## Volume per atom and maximum atomic spin moment across crystals of three elements

I ran PBEsol calculations in Quantum ESPRESSO 7.5 for 11 crystals of three elements, and the table collects their volume per atom and maximum atomic spin moment. The mean atomic mass needs no calculation and follows directly from each formula.

```
crystal   structure  volume per atom (Å³)  mean atomic mass (u)  max. spin moment of an atom (μB)
ZrMnF6        Fm-3m                  17.3                    33                              4.17
Mn3CuF8        P2/m                  12.3                    32                              4.10
LiMnF3          R-3                  11.0                    24                              4.08
Li2MnF5        C2/c                  10.6                    20                              3.15
Mn5CdSe      P4/mmm                  14.2                    67                              3.08
Cr2FeO4      spinel                  10.1                    32                              3.05
AlFeCo2      P4/mmm                  11.1                    50                              2.74
Fe6CoNi5     P4/mmm                  10.8                    57                              2.62
NbMnP2        P-3m1                  13.9                    52                              1.75
CrMo2N     P6_3/mmc                  12.2                    64                              1.27
ZrHf3Mn8       P3m1                  13.6                    89                              0.76
```

As a rule, the higher the mean atomic mass, the smaller the maximum atomic spin moment, although the trend is not strict. One exception is ZrMnF6: its mean atomic mass is higher than that of Li2MnF5 (33 u against 20 u), yet its maximum atomic spin moment is larger (4.17 μB against 3.15 μB). Mn5CdSe and NbMnP2 likewise do not fit. Of the two, Mn5CdSe has the higher mean atomic mass, 67 u as opposed to 52 u, yet I get a maximum atomic spin moment of 3.08 μB for Mn5CdSe, which is larger than the 1.75 μB of NbMnP2.